Crystals of space group P-6m2: calculated volume per atom and density

For 9 crystals of space group P-6m2, the volume per atom and density listed here were calculated with r2SCAN+D3(BJ), using VASP.

| crystal | volume per atom (Å³) | density (g/cm³) |
|---|---|---|
| TaSbI | 26.3 | 9.04 |
| Sn2Se3S | 24.5 | 5.72 |
| TiMoS4 | 18.4 | 4.09 |
| B7SbN8 | 10.5 | 3.05 |
| TaMoTe2S2 | 22.1 | 7.47 |
| HfMoS4 | 19.8 | 5.62 |
| TaWTe2Se2 | 23.7 | 9.10 |
| B5SbN6 | 10.9 | 3.31 |
| ZrMoS4 | 20.0 | 4.36 |

As a rule, the density tends to be higher where the volume per atom is larger. One exception is TaSbI: its volume per atom is larger than that of TaWTe2Se2 (26.3 Å³ against 23.7 Å³), yet its density, 9.04 g/cm³, is lower than that of TaWTe2Se2, 9.10 g/cm³. The density of a crystal is the mean atomic mass over the volume per atom, and for masses in u and volumes in Å³ a factor of 1.6605 converts the result to g/cm³. Between B7SbN8 and TaWTe2Se2 lies the full spread in density, from 3.05 g/cm³ to 9.10 g/cm³.